**Calculated lattice parameter a and lattice parameter b of crystals of space group Pm that contain phosphorus**

This table contains calculated lattice parameter a and lattice parameter b for 9 crystals of space group Pm that contain phosphorus. Method: PET-OMat-S+D3(BJ). Program: UPET 0.3.1.

| crystal | a (Å) | b (Å) |
|---|---|---|
| AlIn3As2P2 | 7.2013 | 4.15 |
| GaIn5P6 | 7.1251 | 4.11 |
| Sn2AsPCl2 | 6.2793 | 4.01 |
| Al3Ga2InP6 | 5.5096 | 3.90 |
| ScAl2GaP4 | 6.3037 | 3.90 |
| GaIn2BP4 | 6.4095 | 3.81 |
| Al2InBP4 | 5.4170 | 3.71 |
| AlGa2BP4 | 6.0873 | 3.65 |
| ZrHfP2Cl2 | 5.8941 | 3.65 |

The table shows a tendency for the lattice parameter a to be larger in crystals whose lattice parameter b is larger. Against the trend, Sn2AsPCl2, although its lattice parameter b (4.01 Å) is larger than that of GaIn2BP4 (3.81 Å), has a lattice parameter a of 6.2793 Å, which is smaller than the 6.4095 Å of GaIn2BP4. Among the 3 crystals that contain boron, the lattice parameter b averages 3.72 Å. The other crystals average 3.95 Å.